Table of transverse speed of sound and density of states near the Fermi level for elemental crystals

Calculated values of the transverse speed of sound and density of states near the Fermi level for 8 elemental crystals are collected in the table. The calculations used PW91 in SIESTA.

| crystal | structure | transverse speed of sound (km/s) | DOS within 0.2 eV of the Fermi level (states/eV per atom) |
|---|---|---|---|
| Ti | P6/mmm | 3.67 | 0.97 |
| Co | fcc | 3.32 | 1.16 |
| Ni | fcc | 3.31 | 1.67 |
| Ir | fcc | 3.07 | 0.97 |
| Ti | fcc | 2.74 | 1.72 |
| Zr | P6/mmm | 2.62 | 0.98 |
| Nb | bcc | 1.61 | 1.55 |
| Au | fcc | 1.15 | 0.28 |

At the top of the range of transverse speed of sound is Ti (P6/mmm) with 3.67 km/s. At the bottom is Au with 1.15 km/s. The transverse speed of sound and the density of states near the Fermi level show no clear relation in this table.